### Crystals of space group Amm2 that contain chlorine: minimum direct gaps

For 6 crystals of space group Amm2 that contain chlorine I ran HSE06@PBE calculations in GPAW to get the minimum direct gaps. The values are in the table. All geometries come from an earlier relaxation with rev-vdW-DF2. I took the mean atomic mass from the formula, not from the calculations.

```json
[
  {"crystal": "K2ICl", "minimum direct gap (eV)": 4.93, "mean atomic mass (u)": 60.14},
  {"crystal": "Na2ICl", "minimum direct gap (eV)": 4.19, "mean atomic mass (u)": 52.08},
  {"crystal": "MoSiN2Cl4", "minimum direct gap (eV)": 3.18, "mean atomic mass (u)": 36.73},
  {"crystal": "InAgBrCl", "minimum direct gap (eV)": 2.70, "mean atomic mass (u)": 84.51},
  {"crystal": "In2ICl", "minimum direct gap (eV)": 1.68, "mean atomic mass (u)": 98.00},
  {"crystal": "Tl2ICl", "minimum direct gap (eV)": 2.10, "mean atomic mass (u)": 142.78}
]
```

The minimum direct gap runs from 1.68 eV for In2ICl up to 4.93 eV for K2ICl. I see a tendency for the mean atomic mass to be lower where the minimum direct gap is larger. I note K2ICl as an exception. Against MoSiN2Cl4, it has the larger minimum direct gap (4.93 eV against 3.18 eV), while its mean atomic mass is higher (60.14 u against 36.73 u).